This table collects 10 point defects in crystals that contain nitrogen. Their distance to the site's neighbours and maximum gap near the Fermi level were calculated with tblite at the GFN1-xTB level.

| crystal | crystal structure | defect | mean distance to neighbours (Å) | max. gap near the Fermi level (eV) |
|---|---|---|---|---|
| GaB4P2N3 | R3m | Pb-doped, cell of 40 atoms | 2.1919 | 0.46 |
| B2AsN | P-4m2 | Te-doped, cell of 32 atoms | 2.1714 | 1.39 |
| B3P2N | Cmc2_1 | S-doped, cell of 48 atoms | 1.8880 | 1.46 |
| B3PN2 | Cm | Al-doped, cell of 36 atoms | 1.7631 | 1.46 |
| Si5SnN8 | Pm | 12.5% O | 1.6829 | 1.80 |
| B2PN | R3m | C-doped, cell of 28 atoms | 1.6232 | 2.07 |
| AlB5N6 | Cm | C-doped, cell of 48 atoms | 1.6207 | 3.45 |
| SiN2 | Pa-3 | Ge-doped, cell of 24 atoms | 2.0511 | 3.55 |
| BN | I-4m2 | 12.5% Si, −2% biaxial strain in the (001) plane | 1.7252 | 4.27 |
| B6PN5 | R3 | C-doped, cell of 48 atoms | 1.6103 | 5.99 |

Crystals with a larger maximum gap near the Fermi level tend to have a smaller distance to the site's neighbours, though not in every case. One exception is Ge-doped SiN2. Its maximum gap near the Fermi level is larger than that of Si5SnN8 with 12.5% O (3.55 eV against 1.80 eV), yet its distance to the site's neighbours is larger (2.0511 Å against 1.6829 Å). Among the crystals in the table, C-doped B6PN5 has the largest maximum gap near the Fermi level at 5.99 eV, and Pb-doped GaB4P2N3 has the smallest at 0.46 eV.